### Fermi velocity, density of states near the Fermi level and lattice parameter a in a set of crystals of space group Pmm2 that contain carbon

We calculated the Fermi velocity, density of states near the Fermi level and lattice parameter a of 10 crystals of space group Pmm2 that contain carbon with PBE, using Quantum ESPRESSO 7.5, and the results are collected in the table.

```json
[
  {"crystal": "TiWCN", "mean Fermi velocity (×10⁵ m/s)": 2.490, "DOS within 0.2 eV of the Fermi level (states/eV per atom)": 0.644, "a (Å)": 2.80},
  {"crystal": "VWC2", "mean Fermi velocity (×10⁵ m/s)": 2.920, "DOS within 0.2 eV of the Fermi level (states/eV per atom)": 0.747, "a (Å)": 2.78},
  {"crystal": "TaCrCN", "mean Fermi velocity (×10⁵ m/s)": 3.111, "DOS within 0.2 eV of the Fermi level (states/eV per atom)": 0.200, "a (Å)": 2.76},
  {"crystal": "RuWCN", "mean Fermi velocity (×10⁵ m/s)": 3.354, "DOS within 0.2 eV of the Fermi level (states/eV per atom)": 0.680, "a (Å)": 2.83},
  {"crystal": "TaSiSnC", "mean Fermi velocity (×10⁵ m/s)": 3.533, "DOS within 0.2 eV of the Fermi level (states/eV per atom)": 0.579, "a (Å)": 2.99},
  {"crystal": "WMoSiC", "mean Fermi velocity (×10⁵ m/s)": 3.784, "DOS within 0.2 eV of the Fermi level (states/eV per atom)": 0.476, "a (Å)": 2.94},
  {"crystal": "NbGeSnC", "mean Fermi velocity (×10⁵ m/s)": 4.377, "DOS within 0.2 eV of the Fermi level (states/eV per atom)": 0.599, "a (Å)": 3.55},
  {"crystal": "GeSnPbC", "mean Fermi velocity (×10⁵ m/s)": 6.022, "DOS within 0.2 eV of the Fermi level (states/eV per atom)": 0.373, "a (Å)": 3.64},
  {"crystal": "GeSn2C", "mean Fermi velocity (×10⁵ m/s)": 6.265, "DOS within 0.2 eV of the Fermi level (states/eV per atom)": 0.425, "a (Å)": 3.26},
  {"crystal": "SnGeSiC", "mean Fermi velocity (×10⁵ m/s)": 7.645, "DOS within 0.2 eV of the Fermi level (states/eV per atom)": 0.318, "a (Å)": 3.20}
]
```

The Fermi velocity and the lattice parameter a tend to move together. A higher Fermi velocity usually comes with a larger lattice parameter a, but not in every case. One exception is TaCrCN compared with TiWCN. Although the Fermi velocity of TaCrCN is higher, at 3.111 ×10⁵ m/s against 2.490 ×10⁵ m/s, its lattice parameter a of 2.76 Å is smaller than the 2.80 Å of TiWCN. The mean lattice parameter a is 3.41 Å for the 4 crystals that contain germanium and 2.85 Å for all the others. These results say nothing about whether every crystal here can be made, and some of them exist only on paper.